## Volume per atom, minimum optical phonon frequency, maximum zone-centre phonon frequency without LO shift and density of states near the Fermi level calculated for crystals of three elements

The following table summarizes the volume per atom, minimum optical phonon frequency, maximum zone-centre phonon frequency without LO shift and density of states near the Fermi level of 8 crystals of three elements, as calculated with VASP 6.6.1 at the rVV10 level.

| crystal | structure | volume per atom (Å³) | min. optical phonon at Γ (cm⁻¹) | max. phonon at Γ, no LO shift (cm⁻¹) | DOS within 0.2 eV of the Fermi level (states/eV per atom) |
|---|---|---|---|---|---|
| Al4Ni3Ru | P4/mmm | 12.6 | 152 | 404.7 | 0.374 |
| NbWSe4 | P-6m2 | 22.2 | 20 | 294.1 | 0.490 |
| CdGeSe2 | P4/mmm | 24.0 | -100 | 141.8 | 0.139 |
| PtSnSe4 | P-3m1 | 24.3 | 27 | 225.0 | 0.198 |
| Sb2As2S3 | R-3m | 24.4 | -82 | 267.1 | 0.162 |
| CdSnSe2 | P4/mmm | 26.3 | 40 | 117.0 | 0.199 |
| Ti3Te5Se | R3 | 27.3 | 85 | 255.2 | 0.532 |
| Ga4BiSb3 | I4mm | 27.4 | 43 | 172.8 | 0.358 |

Crystals with a higher density of states near the Fermi level tend to have a higher minimum optical phonon frequency as well. An exception is found for NbWSe4 and CdSnSe2. The density of states near the Fermi level of NbWSe4 is higher (0.490 states/eV per atom against 0.199 states/eV per atom), yet its minimum optical phonon frequency is lower (20 cm⁻¹ against 40 cm⁻¹). Negative entries in the phonon frequency table are to be read as imaginary frequencies. Where they occur, the structure is not stable in this form.